So what we're looking at is maximum atomic spin moment, gap between filled and empty levels and distance to the site's neighbours for 8 point defects in crystals that contain oxygen, all calculated with PBEsol in the unnamed code.

| crystal | crystal structure | defect | max. spin moment of an atom (μB) | gap between filled and empty levels (eV) | mean distance to neighbours (Å) |
|---|---|---|---|---|---|
| CO2 | P3_121 | Al-doped, cell of 54 atoms | 0.053 | 0.0 | 1.70 |
| Sr4SnO6 | R-3c | Ga-doped, cell of 44 atoms | 0.087 | 0.0 | 2.06 |
| La2O3 | P-3m1 | 16.7% Sr | 0.150 | 0.0 | 2.59 |
| Tl2O | – | 6.25% N, sheet | 0.527 | 0.2 | 2.51 |
| TiSiGeSnO8 | Imm2 | N-doped, cell of 36 atoms | 0.585 | 0.9 | 1.97 |
| WO3 | P6/mmm | Mn-doped, cell of 24 atoms | 0.965 | 0.0 | 1.83 |
| HfO2 | P4_2/nmc | 25% W | 1.080 | 0.8 | 2.03 |
| LaCO | C2/m | Gd-doped, cell of 24 atoms | 6.858 | 2.7 | 2.32 |

There's a tendency here. Where the gap between filled and empty levels is larger, the maximum atomic spin moment is usually larger as well. If you compare Tl2O with 6.25% N with Mn-doped WO3, it goes against the trend. Tl2O with 6.25% N has the larger gap between filled and empty levels (0.2 eV against 0.0 eV), and still its maximum atomic spin moment (0.527 μB) is smaller than that of Mn-doped WO3 (0.965 μB). For maximum atomic spin moment, the two ends are Gd-doped LaCO at 6.858 μB and Al-doped CO2 at 0.053 μB.